Calculated shear modulus, transverse speed of sound, elastic constant C13 and density of crystals that contain yttrium

The table below lists the shear modulus, transverse speed of sound, elastic constant C13 and density of 9 crystals that contain yttrium, all calculated with PET-OMat-S in UPET 0.3.1.

```
crystal    structure  shear modulus (GPa)  transverse speed of sound (km/s)  C13 (GPa)  density (g/cm³)
Y2AgGe2       P4/mbm                 46.0                               2.7      57.71            6.532
Y2TiGe2       P4/mbm                 53.6                               3.1      58.86            5.635
Y6ScInN8        R-3m                104.5                               4.2      78.12            5.926
YAg2B2C       I4/mmm                 26.6                               2.0      80.45            6.775
Y2ScAlN4        R-3m                 97.6                               4.4      80.92            5.145
Y2ScGaN4        R-3m                 62.6                               3.3      81.47            5.712
Y3AlIn2N6       P31m                 45.0                               2.9      93.77            5.207
CsYV2O6       P4/mmm                 78.8                               3.7      94.26            5.668
YGa2Pt2       I4/mmm                 38.3                               1.9      95.14           11.153
```

The transverse speed of sound spans a range from 1.9 km/s for YGa2Pt2 to 4.4 km/s for Y2ScAlN4. Crystals with a higher transverse speed of sound mostly show a higher shear modulus too, even if a few do not follow this pattern. Compare YAg2B2C with YGa2Pt2. Although YAg2B2C has the higher transverse speed of sound (2.0 km/s versus 1.9 km/s), its shear modulus of 26.6 GPa is lower than that of YGa2Pt2, which is 38.3 GPa. Averaged over the 3 crystals that contain scandium, the transverse speed of sound is 4.0 km/s, compared with 2.7 km/s for the remaining ones.